## Calculated band gap, ionisation energy and electron affinity for films that contain sulfur

This table covers 19 films that contain sulfur. Its columns hold the band gap, ionisation energy and electron affinity, which we obtain from PBE calculations in VASP 6.6.1.

| crystal | crystal structure | film | band gap (eV) | ionisation energy (eV) | electron affinity (eV) |
|---|---|---|---|---|---|
| SrS(110) | rock salt | 6.4 Å | 1.3 | 3.75 | 2.42 |
| Na2S(110) | antifluorite | 7.0 Å | 2.0 | 4.45 | 2.48 |
| NaLiAl2S4(11-20) | P3m1 | 3.8 Å | 3.1 | 6.09 | 2.97 |
| CaMgS2(10-10) | R-3m | 6.7 Å | 1.8 | 5.09 | 3.25 |
| Zn3TeSeS(11-20) | P3m1 | 4.1 Å | 2.5 | 5.78 | 3.25 |
| LiGaS2(110) | I-42d | 4.0 Å | 3.1 | 6.44 | 3.33 |
| MgS(10-10) | P6_3mc | 3.5 Å | 1.2 | 4.75 | 3.59 |
| Zn6Cd2TeS7(11-20) | – | 8 Å, Te at the surface | 2.2 | 5.96 | 3.72 |
| AlCuS2(110) | I-42d | 7.5 Å | 1.8 | 5.52 | 3.72 |
| Zn3HgS4(010) | Cm | 5.9 Å | 2.1 | 6.07 | 3.99 |
| Al2SeS(100) | Pmn2_1 | 11.2 Å | 1.2 | 5.27 | 4.05 |
| Cd5Se4S(11-20) | R3m | 6.5 Å | 1.5 | 5.70 | 4.20 |
| Ga2SeS2(100) | Imm2 | 5.6 Å | 1.7 | 5.91 | 4.20 |
| MnCdS2(100) | Pmn2_1 | 6.1 Å | 0.6 | 4.88 | 4.28 |
| Ge4Se5S3(100) | C2 | 10.2 Å | 1.3 | 5.65 | 4.32 |
| Cd3Hg2SeS4(11-20) | R3m | 8.5 Å | 1.2 | 5.77 | 4.60 |
| HfReTe2S2(110) | Imm2 | 5.3 Å | 0.4 | 5.08 | 4.65 |
| Cd2SeS(11-20) | R-3m | 7.9 Å | 0.3 | 5.19 | 4.93 |
| Sn3S2O4(100) | – | 7 Å, S at the surface | 0.3 | 6.12 | 5.81 |

Sn3S2O4(100) has the largest electron affinity in the table, 5.81 eV, and SrS(110) has the smallest electron affinity, 2.42 eV. The band gap and the electron affinity mostly move in opposite directions in this table. Compare Zn6Cd2TeS7(11-20) and SrS(110). The band gap of Zn6Cd2TeS7(11-20) is larger, 2.2 eV against 1.3 eV, but its electron affinity is larger: 3.72 eV against 2.42 eV. Another exception appears when we compare Ga2SeS2(100) with MgS(10-10). Although Ga2SeS2(100) shows the larger band gap (1.7 eV against 1.2 eV for MgS(10-10)), its electron affinity is larger, with 4.20 eV against 3.59 eV.